Using mBJ in VASP 6.6.1, we calculated the minimum direct gaps of 7 crystals of space group I-42m, and the results are collected in the table below. The structures used here come from an earlier relaxation with r2SCAN, a different method from the one used for the values. Mean atomic masses come straight from the formulae rather than from the calculations.

```
crystal     mean atomic mass (u)  minimum direct gap (eV)
CdCu2SnTe4                 108.6                      0.3
ZnAu2SnS4                   88.3                      0.2
ZnAu2GeS4                   82.5                      0.6
Cu2ZnSnSe4                  78.4                      0.2
ZnAu2SiS4                   77.0                      1.3
HfAl2PbO6                   53.6                      4.3
SrAl2SnO6                   35.6                      2.3
```

Moving one element down its group, the minimum direct gap falls at every step: ZnAu2SiS4 1.3 eV, ZnAu2GeS4 0.6 eV, ZnAu2SnS4 0.2 eV. On the whole, crystals with a larger minimum direct gap have a lower mean atomic mass, though the rule is not strict. One pair that breaks the pattern is CdCu2SnTe4 and Cu2ZnSnSe4. Although CdCu2SnTe4 has a larger minimum direct gap (0.3 eV, compared with 0.2 eV for Cu2ZnSnSe4), its mean atomic mass is higher (108.6 u, compared with 78.4 u). If the table is split in two, the 4 crystals that contain zinc average 0.6 eV in minimum direct gap, while the remaining ones average 2.3 eV.